Listed are 11 crystals that contain tin and their longitudinal speed of sound and volume per atom. The calculations used PET-OMat-S and were carried out in UPET 0.3.1.

```
crystal            longitudinal speed of sound (km/s)  volume per atom (Å³)
NiAgAu2Sn2 (Cmcm)                                2.84                19.971
Ag12Sn3Sb (Pmm2)                                 3.19                19.553
V2SnPbH2 (Pmm2)                                  3.83                13.583
SnS (rock salt)                                  4.13                25.006
Si3Sn4C (Pmm2)                                   4.65                24.679
Si7GeSn4 (Cm)                                    5.05                25.441
MgSnS2 (Pmmm)                                    5.06                21.612
MoSnS4 (Cmmm)                                    5.13                21.834
Co3Mo3Si2Sn2 (Pm)                                5.30                15.503
Si8SnC3 (Cm)                                     6.24                17.448
Si14SnC (P-42m)                                  7.71                19.579
```

Sorted by volume per atom, the crystals show no orderly pattern in their longitudinal speeds of sound. Crystals that contain sulfur, 3 in all, average 22.817 Å³ in volume per atom, against 19.470 Å³ for the rest. The volume per atom is largest for Si7GeSn4, at 25.441 Å³, and smallest for V2SnPbH2, at 13.583 Å³.